### Computed distance to the site's neighbours and change in volume per atom of point defects in crystals that contain cobalt

The table below lists the distance to the site's neighbours and change in volume per atom of 8 point defects in crystals that contain cobalt. I calculated all values with SevenNet-0 in SevenNet 0.13.0.

```
crystal     crystal structure                      defect  mean distance to neighbours (Å)  change in volume (%)
CoGe                    P2_13                    6.25% Cu                           2.7108                   0.8
Al4CoRhRu2             P4/mmm                      25% Mo                           2.6665                   1.3
ScCo2Sn               Heusler  Hf-doped, cell of 32 atoms                           2.6567                   0.4
CoCu3                    Cmcm                    8.33% Au                           2.6382                   3.7
Fe5Co4Pd               P4/mmm                      25% Ru                           2.5785                   5.1
Co2Cu                   P-3m1                    12.5% Fe                           2.5398                   0.4
Co3Ge2                  P-6m2  Si-doped, cell of 30 atoms                           2.4094                   0.5
CoNi3Si8                 Cmmm  Ru-doped, cell of 24 atoms                           2.4052                   1.4
```

Knowing the distance to the site's neighbours of a crystal in this table tells me little about its change in volume per atom. I find the largest distance to the site's neighbours for CoGe with 6.25% Cu, 2.7108 Å, and the smallest for Ru-doped CoNi3Si8, 2.4052 Å.